Listed here are 20 crystals of three elements together with their Poisson's ratio, longitudinal speed of sound and transverse speed of sound. The values were computed with SOGGA in VASP.

```
crystal                Poisson's ratio  longitudinal speed of sound (km/s)  transverse speed of sound (km/s)
YAl3O6 (R3)                     0.2705                                8.61                              4.83
CuSi2P3 (Imm2)                  0.2854                                7.33                              4.02
Y3AlO6 (R3)                     0.3015                                6.89                              3.67
TeSeO6 (R-3)                    0.1252                                6.72                              4.40
AgSi2P3 (Cm)                    0.3217                                6.34                              3.25
LaScO3 (P-6m2)                  0.3542                                6.30                              2.99
W2S5O (I4/mmm)                  0.3340                                5.98                              2.98
Ti2Co3Ir3 (R-3m)                0.2741                                5.94                              3.31
MgBe3Se4 (P-43m)                0.2955                                5.35                              2.88
LaLuO3 (P-6m2)                  0.3401                                5.16                              2.54
Ga6As5N (P31m)                  0.2658                                5.08                              2.87
Mg3BeSe4 (P-43m)                0.3435                                4.79                              2.34
Lu4SeS3 (Pm-3m)                 0.3245                                4.23                              2.16
GaAgSe2 (I-42d)                 0.3720                                3.85                              1.74
CaCuBi (half-Heusler)           0.2391                                3.74                              2.19
CaCuBi (P6_3mc)                 0.2293                                3.73                              2.21
CaCuBi (Pnma)                   0.2603                                3.64                              2.07
InAgSe2 (I-42d)                 0.3848                                3.57                              1.54
AgInTe2 (I-42d)                 0.3586                                3.28                              1.54
Hg2SeS (Cm)                     0.3832                                3.08                              1.34
```

Among these crystals the transverse speed of sound is highest for YAl3O6 (4.83 km/s) and lowest for Hg2SeS (1.34 km/s). In general, the longitudinal speed of sound is higher where the transverse speed of sound is higher. An exception is found in Ti2Co3Ir3 and LaScO3: the transverse speed of sound of Ti2Co3Ir3 is higher (3.31 km/s against 2.99 km/s), but its longitudinal speed of sound of 5.94 km/s is lower than the 6.30 km/s of LaScO3. The mean transverse speed of sound is 3.57 km/s among the 6 crystals that contain oxygen and 2.39 km/s among the remainder.